### Density of states near the Fermi level and work function across a set of films with (110) faces

We calculated the density of states near the Fermi level and work function of 8 films with (110) faces with PBE+D3(BJ), using GPAW. The results are shown in the table below. The crystal structures used here were relaxed beforehand with a different method, PBEsol.

```
crystal        crystal structure                    film  DOS within 0.2 eV of the Fermi level (states/eV per atom)  work function (eV)
Ga2In3N5(110)                  –  8 Å, Ga at the surface                                                       0.29                 5.2
BeAlB(110)          half-Heusler                   7.0 Å                                                       0.07                 4.4
InN(110)                       –  8 Å, In at the surface                                                       0.24                 4.4
MgAgSb(110)         half-Heusler                   6.9 Å                                                       0.23                 4.4
Al2Cu(110)                  Pmmm                   8.7 Å                                                       0.41                 4.2
Mg2Sn(110)          antifluorite                   7.1 Å                                                       0.25                 4.1
Ca(110)                      fcc                  17.4 Å                                                       1.34                 2.8
Ba3Sr(110)                 Fm-3m                  10.3 Å                                                       1.35                 2.4
```

As a rule, crystals with a larger work function have a lower density of states near the Fermi level, though the rule does not hold in every case. We can see an exception when we compare Ga2In3N5(110) with BeAlB(110). Ga2In3N5(110) has the larger work function (5.2 eV against 4.4 eV), and yet its density of states near the Fermi level of 0.29 states/eV per atom is higher than the 0.07 states/eV per atom of BeAlB(110). Among these crystals, the density of states near the Fermi level is highest for Ba3Sr(110), where it reaches 1.35 states/eV per atom. It is lowest for BeAlB(110), at 0.07 states/eV per atom.